## Values of bulk modulus, mean nearest-neighbour distance and formation energy in crystals that contain aluminium

This entry gives the calculated bulk modulus, mean nearest-neighbour distance and formation energy for 20 crystals that contain aluminium, obtained with PBE in the unnamed code.

| crystal | structure | bulk modulus (GPa) | mean nearest-neighbour distance (Å) | formation energy (eV/atom) |
|---|---|---|---|---|
| AlGa2As3 | Imm2 | 63 | 2.48 | -0.396 |
| AlIn3As2P2 | R3m | 58 | 2.53 | -0.300 |
| ScAlCu2O4 | P-3m1 | 147 | 1.90 | -2.139 |
| LuScAlBiO6 | R3 | 147 | 2.04 | -2.679 |
| YAlIn2N4 | Cmmm | 172 | 2.22 | -0.436 |
| Al2GaAsN2 | Imm2 | 124 | 2.02 | -0.642 |
| Al4NiAg3 | R-3m | 103 | 2.74 | -0.083 |
| ScAlO3 | cubic perovskite | 201 | 1.97 | -2.823 |
| AlGa2InSb4 | Cm | 43 | 2.71 | -0.142 |
| Al6CuPt2 | I4/mmm | 116 | 2.54 | -0.658 |
| Al4CuRu | P4/nmm | 106 | 2.52 | -0.256 |
| Al3In3Sb2AsP3 | P31m | 55 | 2.55 | -0.216 |
| AlGaIn2O6 | Pm | 175 | 1.97 | -1.951 |
| Ti2AlGa | Pmmm | 116 | 2.80 | -0.441 |
| AlGa2As2P | P3m1 | 68 | 2.44 | -0.431 |
| Sc4AlGaN6 | C2/m | 206 | 2.18 | -1.412 |
| TaAl3 | I4/mmm | 132 | 2.73 | -0.320 |
| Al4SbAsP2 | Amm2 | 68 | 2.45 | -0.429 |
| AlGa3Sb4 | Cm | 45 | 2.69 | -0.162 |
| AlGa2InSb2As2 | Cm | 50 | 2.57 | -0.223 |

Of all entries, Ti2AlGa has the largest mean nearest-neighbour distance (2.80 Å) and ScAlCu2O4 the smallest mean nearest-neighbour distance (1.90 Å). In most pairs of crystals, the one with the larger mean nearest-neighbour distance also has the higher formation energy. One exception involves Ti2AlGa and Al4CuRu. The mean nearest-neighbour distance of Ti2AlGa (2.80 Å) exceeds that of Al4CuRu (2.52 Å), while its formation energy (-0.441 eV/atom) is lower than that of Al4CuRu (-0.256 eV/atom). Compare LuScAlBiO6 and Al2GaAsN2. Their mean nearest-neighbour distances almost agree, 2.04 Å against 2.02 Å, but their formation energies differ clearly, -2.679 eV/atom against -0.642 eV/atom.